Silver-doped crystals, change in volume per atom, density of states near the Fermi level and distance to the site's neighbours

This table lists the change in volume per atom, density of states near the Fermi level and distance to the site's neighbours of 12 silver-doped crystals, which I calculated with PBE in GPAW.

<table>
<tr><th>crystal</th><th>crystal structure</th><th>defect</th><th>change in volume (%)</th><th>DOS within 0.4 eV of the Fermi level (states/eV per atom)</th><th>mean distance to neighbours (Å)</th></tr>
<tr><td>LuInAu2</td><td>Heusler</td><td>Ag-doped, cell of 32 atoms</td><td>-0.5</td><td>0.40</td><td>2.98</td></tr>
<tr><td>AlCu</td><td>P4/mmm</td><td>Ag-doped, cell of 32 atoms</td><td>-0.3</td><td>0.26</td><td>2.76</td></tr>
<tr><td>MgAl2Ir</td><td>Heusler</td><td>Ag-doped, cell of 32 atoms</td><td>0.1</td><td>0.27</td><td>2.66</td></tr>
<tr><td>Li3Au</td><td>Fm-3m</td><td>Ag-doped, cell of 32 atoms</td><td>0.8</td><td>0.34</td><td>2.78</td></tr>
<tr><td>LiGa2Ru</td><td>Heusler</td><td>Ag-doped, cell of 32 atoms</td><td>1.1</td><td>0.40</td><td>2.73</td></tr>
<tr><td>CuAu</td><td>P4/mmm</td><td>Ag-doped, cell of 32 atoms</td><td>1.3</td><td>0.30</td><td>2.84</td></tr>
<tr><td>Al4CuIr</td><td>I422</td><td>Ag-doped, cell of 24 atoms</td><td>2.0</td><td>0.43</td><td>2.68</td></tr>
<tr><td>LiGa4Ru</td><td>P4/mmm</td><td>Ag-doped, cell of 24 atoms</td><td>2.3</td><td>0.38</td><td>2.70</td></tr>
<tr><td>CuAsS</td><td>Pnma</td><td>Ag-doped, cell of 24 atoms</td><td>2.3</td><td>0.11</td><td>2.53</td></tr>
<tr><td>ZnAl4Cu</td><td>I422</td><td>Ag-doped, cell of 24 atoms</td><td>2.4</td><td>0.27</td><td>2.71</td></tr>
<tr><td>Fe</td><td>bcc</td><td>Ag-doped, cell of 32 atoms</td><td>2.7</td><td>0.97</td><td>2.56</td></tr>
<tr><td>CoSi2</td><td>fluorite</td><td>Ag-doped, cell of 24 atoms</td><td>3.9</td><td>0.30</td><td>2.53</td></tr>
</table>

- Crystals with a larger change in volume per atom mostly have a smaller distance to the site's neighbours.
- This does not hold for Ag-doped CuAu and Ag-doped MgAl2Ir: Ag-doped CuAu has the larger change in volume per atom of the two, 1.3 % against 0.1 %, and still the larger distance to the site's neighbours, 2.84 Å against 2.66 Å.
- Ag-doped ZnAl4Cu is a further exception when compared with Ag-doped Al4CuIr. Its change in volume per atom of 2.4 % is larger than the 2.0 % of Ag-doped Al4CuIr, and still its distance to the site's neighbours of 2.71 Å is larger than the 2.68 Å of Ag-doped Al4CuIr.
- The mean distance to the site's neighbours comes to 2.87 Å over the 3 crystals that contain gold, and to 2.65 Å over all others.